The table lists the density and volume per atom of 9 crystals of four elements, calculated with r2SCAN in the unnamed code.

| crystal | density (g/cm³) | volume per atom (Å³) |
|---|---|---|
| CsHgMoS4 (F-43m) | 2.723 | 48.593 |
| PdRu3Si3Ge (Pm) | 8.386 | 14.022 |
| SrCaNb2O6 (P4/mmm) | 5.244 | 12.967 |
| Fe2Co3Ni2Pd (Pmmm) | 9.207 | 11.550 |
| Zn6Te2Se3S (P1) | 5.806 | 21.842 |
| Al3InAs2P2 (C2) | 3.701 | 22.858 |
| Cd2Hg2Te3Se (Pmmm) | 8.354 | 27.028 |
| Ga3In2AsN4 (P1) | 6.389 | 14.807 |
| CsK3Na4Se4 (P-43m) | 2.655 | 34.304 |

CsHgMoS4 has the largest volume per atom in the table, at 48.593 Å³, and Fe2Co3Ni2Pd the smallest, at 11.550 Å³. The density and the volume per atom mostly move in opposite directions across the table. One exception is Cd2Hg2Te3Se compared with SrCaNb2O6. Its density is higher (8.354 g/cm³ against 5.244 g/cm³), while its volume per atom is larger (27.028 Å³ against 12.967 Å³). Density is mean atomic mass divided by volume per atom. For Cd2Hg2Te3Se the mean atomic mass is 136.0 u, against 41.0 u for SrCaNb2O6, and this is enough to make Cd2Hg2Te3Se the denser crystal although its volume per atom is larger.

Calculations of this kind do not show whether all of these crystals can be made, and some of them exist only on paper.